For 11 crystals that contain selenium, the table gives the band gaps that HSE06 calculations in VASP yield. The crystal structures come from an earlier relaxation with PBEsol. The formula alone fixes the mean atomic mass, so this column does not depend on the calculations.

| crystal | structure | band gap (eV) | mean atomic mass (u) |
|---|---|---|---|
| Na8Se3S | Pm-3m | 3.14 | 37.74 |
| Zn2SeS | P6_3mc | 2.73 | 60.45 |
| Cd2SeS | P6_3mc | 1.76 | 83.96 |
| ZnCdCu4Si2Se8 | Pm | 1.64 | 69.99 |
| TiPbSeO2 | P4mm | 1.50 | 73.21 |
| ZnPb4TeSe4 | P3m1 | 1.37 | 133.77 |
| ZrTiSe4 | P2_1/m | 0.90 | 75.83 |
| Pb4Se3S | Pmm2 | 0.64 | 137.22 |
| GePbSeS | R3m | 0.47 | 97.72 |
| CdSn4Se5 | I4/m | 0.28 | 98.21 |
| Hg6Sn2TeSe7 | Pm | 0.00 | 132.58 |

The band gap ranges from 0.00 eV for Hg6Sn2TeSe7 to 3.14 eV for Na8Se3S. As a rule, the mean atomic mass is lower where the band gap is larger. Compare ZnPb4TeSe4 with GePbSeS: the band gap is 1.37 eV for ZnPb4TeSe4 and 0.47 eV for GePbSeS, while the mean atomic mass is 133.77 u and 97.72 u. So the crystal with the larger band gap here has the higher mean atomic mass.